### The density, mean nearest-neighbour distance and band gap of crystals that contain lead

For 6 crystals that contain lead, we calculated the density, mean nearest-neighbour distance and band gap with r2SCAN in VASP 6.6.1, and the results are listed in the table.

| crystal | density (g/cm³) | mean nearest-neighbour distance (Å) | band gap (eV) |
|---|---|---|---|
| InPbO2 (P4/mmm) | 8.9 | 2.541 | 0.000 |
| Hg2PbS3 (P-3m1) | 8.6 | 2.812 | 0.000 |
| GePbC2 (P-4m2) | 8.5 | 2.081 | 0.500 |
| V10Si3Pb3 (P-62m) | 8.1 | 2.459 | 0.000 |
| SrPbO3 (Imma) | 7.6 | 2.235 | 0.644 |
| PbSe (P6_3/mmc) | 6.6 | 2.983 | 1.475 |

As a rule, the crystals with a higher density have a smaller band gap, though the rule is not strict. GePbC2 and V10Si3Pb3 run against this: GePbC2 has the higher density (8.5 g/cm³ against 8.1 g/cm³), yet its band gap is larger (0.500 eV against 0.000 eV).